This table holds mean nearest-neighbour distance and surface energy of 17 films that contain zinc, each computed with PET-OMat-S using UPET.

```
crystal	crystal structure	film	mean nearest-neighbour distance (Å)	surface energy (J/m²)
Mg2ZnHg2Te5(010)	Cm	4.5 Å	2.7072	0.167
MgZn2Hg2Te5(100)	I-4m2	8.9 Å	2.7099	0.174
ZnHg2SeS2(11-20)	P3m1	6.2 Å	2.4487	0.175
ZnCdTeSe(11-20)	P3m1	4.4 Å	2.5137	0.179
Zn3HgS4(010)	Cm	3.9 Å	2.3000	0.214
MgZnTe2(11-20)	P3m1	8.8 Å	2.6719	0.218
MgZn2CdS4(010)	Cm	7.8 Å	2.3468	0.363
Zn2SeS(11-20)	R3m	5.9 Å	2.3362	0.370
ZnCuS2(11-20)	P3m1	7.3 Å	2.2353	0.407
ZnCd(11-20)	WC type	7.3 Å	2.7213	0.468
Sr2ZnPdSi6(010)	Cm	8.8 Å	2.5988	0.612
Ca2ZnPt(010)	Amm2	8.5 Å	2.7340	0.620
GdZn(110)	CsCl type	7.7 Å	3.0790	0.803
Y2ZnPt(110)	P4/mmm	7.5 Å	2.9590	0.971
Mg2Zn3CdO6(10-10)	P31m	9.9 Å	1.9685	1.066
ZnGeN2(010)	P2_1/c	12.7 Å	1.8870	1.227
Ti2ZnSi(110)	Pmmm	9.0 Å	2.6597	1.555
```

No clear link between the surface energy and the mean nearest-neighbour distance is visible here. The mean nearest-neighbour distance ranges from 1.8870 Å for ZnGeN2(010) to 3.0790 Å for GdZn(110).